Mean nearest-neighbour distance, minimum optical phonon frequency and maximum zone-centre phonon frequency without LO shift of crystals of space group Pnma

Listed here are 9 crystals of space group Pnma together with their mean nearest-neighbour distance, minimum optical phonon frequency and maximum zone-centre phonon frequency without LO shift, each value having been calculated at the r2SCAN+rVV10 level in the unnamed plane-wave code.

| crystal | mean nearest-neighbour distance (Å) | min. optical phonon at Γ (cm⁻¹) | max. phonon at Γ, no LO shift (cm⁻¹) |
|---|---|---|---|
| AsPO4 | 1.579 | 61.1 | 1262.3 |
| GeS | 2.423 | 43.9 | 337.8 |
| As2Se3 | 2.426 | 10.7 | 279.1 |
| TiPtSi | 2.464 | 77.7 | 455.4 |
| HfPdSi | 2.556 | 100.2 | 368.5 |
| Sb2Se3 | 2.645 | 17.9 | 230.1 |
| Sc2Se3 | 2.743 | 60.3 | 278.1 |
| SnSe | 2.755 | 33.7 | 193.2 |
| SnTe | 2.947 | 21.1 | 148.5 |

- The mean nearest-neighbour distance is largest for SnTe, with 2.947 Å, and smallest for AsPO4, with 1.579 Å.
- A higher maximum zone-centre phonon frequency without LO shift is usually accompanied by a smaller mean nearest-neighbour distance in this table.
- Not every crystal fits. TiPtSi has a higher maximum zone-centre phonon frequency without LO shift than GeS (455.4 cm⁻¹ against 337.8 cm⁻¹), but a larger mean nearest-neighbour distance (2.464 Å against 2.423 Å).